We calculated distance to the site's neighbours and change in volume per atom for 9 antimony-doped crystals. All values come from PBEsol calculations carried out in the unnamed code.

```
crystal     crystal structure                      defect  mean distance to neighbours (Å)  change in volume (%)
FeCo                CsCl type  Sb-doped, cell of 32 atoms                             2.52                  2.01
AlP               zinc blende  Sb-doped, cell of 54 atoms                             2.56                  1.34
Pt                        fcc  Sb-doped, cell of 27 atoms                             2.78                  1.08
Cu2HgSnTe4              I-42m  Sb-doped, cell of 32 atoms                             2.86                  0.34
Mg2Si            antifluorite  Sb-doped, cell of 48 atoms                             2.90                  1.05
SnPb4TeSe4                 Cm  Sb-doped, cell of 30 atoms                             2.92                 −0.67
Pb2TeSe                  C2/m  Sb-doped, cell of 36 atoms                             3.01                 −0.49
Ca3GeO                  Pm-3m  Sb-doped, cell of 40 atoms                             3.37                  0.72
ThBi                     Imma  Sb-doped, cell of 32 atoms                             3.44                 −0.37
```

Of all the entries, Sb-doped FeCo reaches the largest change in volume per atom and Sb-doped SnPb4TeSe4 the smallest, with 2.01 % and −0.67 % respectively. In most pairs of crystals, the one with the larger distance to the site's neighbours has the smaller change in volume per atom. The comparison of Sb-doped Ca3GeO with Sb-doped SnPb4TeSe4 runs against the tendency: the distance to the site's neighbours of Sb-doped Ca3GeO is larger (3.37 Å against 2.92 Å), whereas its change in volume per atom is larger (0.72 % against −0.67 %). With distances to the site's neighbours of 2.90 Å and 2.92 Å, Sb-doped Mg2Si and Sb-doped SnPb4TeSe4 are almost alike in this respect, but the change in volume per atom is 1.05 % for Sb-doped Mg2Si and −0.67 % for Sb-doped SnPb4TeSe4.